This table gives calculated values of the mean nearest-neighbour distance, density and formation energy for 7 crystals of space group I-42m that contain oxygen. The calculations used SevenNet-0 and were carried out in SevenNet.

```json
[
  {"crystal": "KScHf2O6", "mean nearest-neighbour distance (Å)": 2.158, "density (g/cm³)": 6.97, "formation energy (eV/atom)": -3.178},
  {"crystal": "KScTi2O6", "mean nearest-neighbour distance (Å)": 2.060, "density (g/cm³)": 4.07, "formation energy (eV/atom)": -2.913},
  {"crystal": "KScZr2O6", "mean nearest-neighbour distance (Å)": 2.184, "density (g/cm³)": 4.54, "formation energy (eV/atom)": -3.027},
  {"crystal": "MgZn2CdO4", "mean nearest-neighbour distance (Å)": 2.027, "density (g/cm³)": 5.12, "formation energy (eV/atom)": -1.641},
  {"crystal": "Ba6HfTiO10", "mean nearest-neighbour distance (Å)": 2.270, "density (g/cm³)": 5.91, "formation energy (eV/atom)": -2.929},
  {"crystal": "BaSrHf2O6", "mean nearest-neighbour distance (Å)": 2.226, "density (g/cm³)": 7.82, "formation energy (eV/atom)": -3.414},
  {"crystal": "TaSbO4F2", "mean nearest-neighbour distance (Å)": 1.945, "density (g/cm³)": 5.56, "formation energy (eV/atom)": -2.185}
]
```

Of all the entries, MgZn2CdO4 shows the highest formation energy (-1.641 eV/atom), while BaSrHf2O6 shows the lowest formation energy (-3.414 eV/atom). The table shows a tendency for the mean nearest-neighbour distance to decrease as the formation energy increases, such that crystals with a higher formation energy mostly have a smaller mean nearest-neighbour distance. Ba6HfTiO10 and KScHf2O6 do not follow the tendency. The formation energy is -2.929 eV/atom for Ba6HfTiO10 and -3.178 eV/atom for KScHf2O6, so higher for Ba6HfTiO10, while the mean nearest-neighbour distance of Ba6HfTiO10 (2.270 Å) is larger than that of KScHf2O6 (2.158 Å). Among the crystals in the table, 3 contain hafnium. Their mean formation energy is -3.174 eV/atom, compared with -2.442 eV/atom for the remainder. In the series KScTi2O6 -2.913 eV/atom, KScZr2O6 -3.027 eV/atom, KScHf2O6 -3.178 eV/atom, a single element is replaced by the next one down its group of the periodic table, and the formation energy falls at each step.